## Density, elastic constant C13 and elastic constant C44 of crystals of space group P3m1

For 12 crystals of space group P3m1 we compute the density, elastic constant C13 and elastic constant C44 with SevenNet-l3i5, using SevenNet 0.13.0, and collect the results in the table below. Calculations of this kind do not show whether all of these crystals can be made. Some of them exist only on paper.

```
crystal    density (g/cm³)  C13 (GPa)  C44 (GPa)
Hg4TeSe3              7.46       27.4        9.6
ZnHgTeSe              6.52       24.9       12.2
Si2Sn3Pb3             6.11       33.4        7.4
ZrHfTaN3             11.81      214.6      119.6
AlCu2Ag               7.72       91.5       10.7
Co2NiRh               9.74      135.2       66.0
YScTi2O6              4.81       98.5       61.5
Si2SnC3               4.59       54.6       68.5
CrWCN                11.42      126.8       66.9
MgHgO2                6.98       69.5       21.7
MnCd4S5               4.34       41.0       12.4
Ni3Se2S               5.97       50.3       10.1
```

Among these crystals, ZrHfTaN3 has the highest elastic constant C13, 214.6 GPa, and ZnHgTeSe the lowest, 24.9 GPa. A higher elastic constant C13 tends to go with a higher elastic constant C44 in this table.

Compare YScTi2O6 with Si2SnC3. The elastic constant C13 of YScTi2O6 is higher (98.5 GPa against 54.6 GPa), while its elastic constant C44 is lower (61.5 GPa against 68.5 GPa). Likewise, Si2Sn3Pb3 reaches a higher elastic constant C13 than ZnHgTeSe (33.4 GPa versus 24.9 GPa) and still has a lower elastic constant C44, with 7.4 GPa against 12.2 GPa. A mean elastic constant C13 of 34.2 GPa characterizes the 3 crystals that contain selenium, compared with 96.1 GPa for the others.